Band gap, maximum zone-centre phonon frequency without LO shift, mean nearest-neighbour distance and density of crystals that contain chlorine

This entry collects the band gap, maximum zone-centre phonon frequency without LO shift, mean nearest-neighbour distance and density of 10 crystals that contain chlorine. All values come from PBE calculations run in GPAW.

| crystal | structure | band gap (eV) | max. phonon at Γ, no LO shift (cm⁻¹) | mean nearest-neighbour distance (Å) | density (g/cm³) |
|---|---|---|---|---|---|
| Na2HCl | P4/mbm | 2.8 | 808.3 | 2.5010 | 1.8 |
| Rb2WCl6 | Fm-3m | 0.0 | 335.9 | 2.6568 | 3.6 |
| Na4NCl | P-6m2 | 0.0 | 308.8 | 2.5963 | 1.8 |
| K2SnCl6 | Fm-3m | 2.4 | 292.3 | 2.7184 | 2.6 |
| BaClF | P4/nmm | 5.5 | 268.4 | 2.8713 | 4.4 |
| Cs2LiYCl6 | Fm-3m | 5.0 | 267.9 | 2.8650 | 3.2 |
| TiBrCl | P4/nmm | 0.9 | 221.3 | 2.7897 | 4.0 |
| CsCdCl3 | cubic perovskite | 1.7 | 204.1 | 2.8777 | 3.9 |
| K3BrCl2 | P-6m2 | 4.3 | 178.6 | 3.2202 | 2.2 |
| Cs3Br2Cl | P-6m2 | 4.3 | 119.6 | 3.6289 | 3.4 |

The mean nearest-neighbour distance ranges from 2.5010 Å for Na2HCl to 3.6289 Å for Cs3Br2Cl. On the whole, the mean nearest-neighbour distance runs against the maximum zone-centre phonon frequency without LO shift. Where the maximum zone-centre phonon frequency without LO shift is higher, the mean nearest-neighbour distance is usually smaller. Among the crystals that break the pattern are BaClF and TiBrCl, where a higher maximum zone-centre phonon frequency without LO shift for BaClF (268.4 cm⁻¹ against 221.3 cm⁻¹) goes with a larger mean nearest-neighbour distance (2.8713 Å against 2.7897 Å).